The estimated Vickers hardness and Debye temperature shown below were not measured but calculated, with SevenNet-l3i5 in SevenNet 0.13.0, for 9 crystals of three elements.

```
crystal,estimated Vickers hardness (GPa),elastic Debye temperature (K)
Ga2SbAs (P3m1),3.4,229
Si2Ge11Sn3 (Pm),3.5,245
Al3SbAs2 (C222_1),3.9,296
AlB2Sb3 (Imm2),5.2,304
Ga4SbP3 (Amm2),5.1,319
Al4As3P (Pmm2),5.0,371
Al2AsP (R3m),5.5,411
AlIn3N4 (Pm),9.1,430
Al8AsP7 (P3m1),6.0,479
```

As a rule of thumb for this table, a higher estimated Vickers hardness mostly comes with a higher Debye temperature, even if not every pair of crystals follows it. We should not expect the rule to hold for every pair. For AlB2Sb3 and Al4As3P, the estimated Vickers hardness values are 5.2 GPa and 5.0 GPa, so AlB2Sb3 has the higher one, but the Debye temperature values are 304 K and 371 K, and the Debye temperature of AlB2Sb3 is lower.

If we separate the crystals that contain aluminium from the others, we find a mean estimated Vickers hardness of 5.8 GPa for these 6 and 4.0 GPa for the remaining ones. If we sort the table by estimated Vickers hardness, AlIn3N4 comes out on top with 9.1 GPa, and Ga2SbAs sits at the bottom with 3.4 GPa.